### Calculated net spin moments per atom for crystals of space group P-3m1

12 crystals of space group P-3m1 were calculated with SCAN in VASP 6.6.1. The table gives their net spin moments per atom. Structures were relaxed beforehand with PBE. The mean atomic mass is not a calculated result. It follows from the formula.

```
crystal	mean atomic mass (u)	net moment per atom (μB)
Gd2O3	72	2.800
Cr2TeSe	78	2.000
Fe2TeSe	80	1.351
MgMnSe2	59	1.250
MgMnTe2	84	1.250
Al6Co3AgPt2	70	0.369
Nb2VCN2	46	0.315
La3Ti2AlO9	46	0.129
LaTiAl2O6	34	0.100
MnPtTe2	126	0.000
MnPtS2	79	0.000
MnPtSe2	102	0.000
```

The mean atomic mass and the net spin moment per atom do not follow each other in any clear way here.